Calculated density and Debye temperature for crystals that contain lead

This table covers 15 crystals that contain lead. The columns give density and Debye temperature, calculated with PET-MAD-S 1.6 using UPET 0.3.1.

```
crystal                     density (g/cm³)  elastic Debye temperature (K)
Pb2SeS (P2/m)                           7.8                          195.8
ScVPb2O6 (Amm2)                         7.4                          329.7
Pb6Te3Se2S (C2/m)                       7.9                          173.7
La2Au2GePb (P3m1)                      10.2                          177.4
Cs2Pb2Br3Cl3 (Pmmm)                     4.3                          142.7
CdPbP2 (I-42d)                          5.9                          218.0
LaPb2PS6 (C2/m)                         5.4                          174.3
GeSn2Pb3 (P3m1)                         7.1                          149.0
Y3PbC (Pm-3m)                           6.8                          334.8
Pb3Se2S (Immm)                          7.8                          188.7
Si5Ge2Pb5 (Pmm2)                        6.4                          201.0
PdPb4 (Ccce)                           11.1                          114.2
GePb2C (Cm)                             8.5                          206.9
Pb3SeS2 (P-3m1)                         7.6                          200.8
CsPbBr3 (cubic perovskite)              4.6                          129.3
```

The Debye temperature and the density show no clear relation in this table. For the Debye temperature, PdPb4 marks the low end of the table and Y3PbC the high end.